These are my r2SCAN+D3(BJ) results from VASP 6.6.1 for 9 films with (100) faces, listing the ionisation energy, electron affinity and band gap of each. The crystal structures come from a prior PBEsol relaxation.

| crystal | crystal structure | film | ionisation energy (eV) | electron affinity (eV) | band gap (eV) |
|---|---|---|---|---|---|
| Be2Cd3TeS4(100) | I-4m2 | 5.8 Å | 4.22 | 4.033 | 0.18 |
| Ga3SbAs2(100) | I-4m2 | 4.1 Å | 5.02 | 3.827 | 1.19 |
| In3SbP2(100) | Imm2 | 8.6 Å | 5.20 | 3.811 | 1.39 |
| Al2InSbAs2(100) | Imm2 | 8.4 Å | 5.22 | 4.008 | 1.22 |
| Zn5TeSe2S2(100) | Imm2 | 8.0 Å | 5.44 | 3.441 | 2.00 |
| Al2Ga2InP5(100) | I-4m2 | 3.9 Å | 5.67 | 3.695 | 1.98 |
| Al2InAsP2(100) | Imm2 | 8.0 Å | 5.70 | 4.095 | 1.61 |
| NaN3(100) | C2/m | 17.7 Å | 5.74 | 1.245 | 4.50 |
| SiO2(100) | P4_32_12 | 5.0 Å | 8.95 | 2.445 | 6.51 |

Crystals with a larger band gap mostly have a higher ionisation energy as well, though not in every case. I'd point to Zn5TeSe2S2(100) and Al2InAsP2(100) as one exception. The band gap is 2.00 eV for Zn5TeSe2S2(100) and 1.61 eV for Al2InAsP2(100), while the ionisation energy is 5.44 eV for Zn5TeSe2S2(100) and 5.70 eV for Al2InAsP2(100), so the ionisation energy of Zn5TeSe2S2(100) is lower despite its larger band gap. SiO2(100) has the highest ionisation energy in the table at 8.95 eV, and Be2Cd3TeS4(100) has the lowest ionisation energy at 4.22 eV.